All values in this table were calculated with r2SCAN+rVV10, using VASP. It covers the maximum atomic spin moment and gap between filled and empty levels of 9 point defects in crystals that contain chlorine. The geometries used were taken from prior relaxations with PBE+D3(BJ).

\begin{tabular}{lrrrr}
\hline
crystal & crystal structure & defect & max. spin moment of an atom (μB) & gap between filled and empty levels (eV) \\
\hline
AlCl3 & C2/m & Cl vacancy (site 2 of 2), +2.4\% biaxial strain in the (001) plane, cell of 31 atoms & 0.093 & 1.53 \\
HfCl4 & P2/c & Cl vacancy (2-fold site), cell of 29 atoms & 0.306 & 1.45 \\
ScCl3 & R-3 & Te-doped, +1.5\% biaxial strain in the (0001) plane, cell of 32 atoms & 0.480 & 1.21 \\
ZrHfCl8 & P2 & Te-doped, cell of 30 atoms & 0.475 & 1.20 \\
MnCl2 & P4\_2/nmc & Mn vacancy, cell of 23 atoms & 4.424 & 0.57 \\
MgCl2 & CdI2 type & Au-doped, cell of 27 atoms & 0.466 & 0.53 \\
CrAlCl2O2 & Pmm2 & 25\% N & 2.644 & 0.14 \\
Bi2BrClO2 & Imma & Pb-doped, cell of 24 atoms & 0.184 & 0.07 \\
HfNCl & R-3m & 25\% O, +1.6\% biaxial strain in the (0001) plane & 0.333 & 0.00 \\
\hline
\end{tabular}

The gap between filled and empty levels ranged from 0.00 eV for HfNCl with 25% O to 1.53 eV for the Cl vacancy in AlCl3. The gap between filled and empty levels did not follow the maximum atomic spin moment in any evident way.